The table below lists the density, volume per atom and minimum direct gap of 11 crystals that contain tellurium, all calculated with PBE+D4 in CP2K 2026.2.

| crystal | structure | density (g/cm³) | volume per atom (Å³) | minimum direct gap (eV) |
|---|---|---|---|---|
| Bi3SbTe6 | Cm | 7.51 | 33.5 | 0.15 |
| In2TeSe | Cm | 5.56 | 32.6 | 0.20 |
| Bi2Sb2Te3Se3 | R3m | 7.06 | 30.1 | 0.20 |
| As2Te2Se | R3m | 6.36 | 25.3 | 0.21 |
| GaInTeSe | R3m | 5.50 | 29.5 | 0.27 |
| Ga2TeSe | P-3m1 | 5.30 | 27.1 | 0.30 |
| In2CdTe4 | I-4 | 5.78 | 35.0 | 0.80 |
| Ga2CdTe4 | I-4 | 5.71 | 31.7 | 1.12 |
| ZnTe | R3m | 5.59 | 28.6 | 1.31 |
| MgTe | zinc blende | 3.72 | 33.9 | 2.22 |
| Li2Te | antifluorite | 3.54 | 22.1 | 3.26 |

Of all the crystals here, Bi3SbTe6 has the smallest minimum direct gap, 0.15 eV, and Li2Te the largest, 3.26 eV. On the whole, minimum direct gap goes down as density goes up: where the density is higher, the minimum direct gap tends to be smaller. In2CdTe4 and In2TeSe go against this. In2CdTe4 has the higher density of the two (5.78 g/cm³ against 5.56 g/cm³), yet its minimum direct gap is larger: 0.80 eV against 0.20 eV.